# Work function, density of states near the Fermi level and mean nearest-neighbour distance of films with (11-20) faces

The table below lists work function, density of states near the Fermi level and mean nearest-neighbour distance for 16 films with (11-20) faces. All values were calculated with PBE in the unnamed plane-wave code.

\begin{tabular}{lrrrrr}
\hline
crystal & crystal structure & film & work function (eV) & DOS within 0.2 eV of the Fermi level (states/eV per atom) & mean nearest-neighbour distance (Å) \\
\hline
CoNi2PdSi6Ge2(11-20) & – & 8 Å, Pd at the surface & 4.6 & 0.2 & 2.3577 \\
SiGe2Pb(11-20) & R3m & 12.7 Å & 4.5 & 0.3 & 2.5152 \\
Al3NiPt(11-20) & – & 8 Å, Al at the surface & 4.7 & 0.3 & 2.4697 \\
TaN(11-20) & WC type & 13.3 Å & 4.4 & 0.4 & 2.1855 \\
TiTaC2(11-20) & R-3m & 9.4 Å & 4.0 & 0.4 & 2.1342 \\
NbN(11-20) & WC type & 13.3 Å & 4.1 & 0.4 & 2.1843 \\
HfTiCN(11-20) & R3m & 9.5 Å & 3.3 & 0.4 & 2.0986 \\
TaMoCN(11-20) & P3m1 & 4.4 Å & 4.1 & 0.4 & 2.1021 \\
SnBi2(11-20) & – & 14 Å, Sn at the surface & 4.1 & 0.5 & 3.0512 \\
ZnCuS2(11-20) & P3m1 & 5.6 Å & 5.8 & 0.5 & 2.2323 \\
W3PC2(11-20) & – & 9 Å, P at the surface & 5.0 & 0.5 & 2.1120 \\
RuBiO3(11-20) & R3c & 11.6 Å & 4.7 & 0.7 & 2.0739 \\
NbMoN2(11-20) & P3m1 & 5.8 Å & 3.8 & 0.7 & 2.0730 \\
CoAg(11-20) & R-3m & 5.4 Å & 4.2 & 1.2 & 2.4642 \\
CoPt(11-20) & R-3m & 4.1 Å & 5.0 & 1.5 & 2.5042 \\
LaY(11-20) & R3m & 5.5 Å & 2.8 & 2.1 & 3.4806 \\
\hline
\end{tabular}

The largest work function belongs to ZnCuS2(11-20), with 5.8 eV. The smallest belongs to LaY(11-20), with 2.8 eV. In this set, the mean nearest-neighbour distance doesn't follow the work function in any clear direction.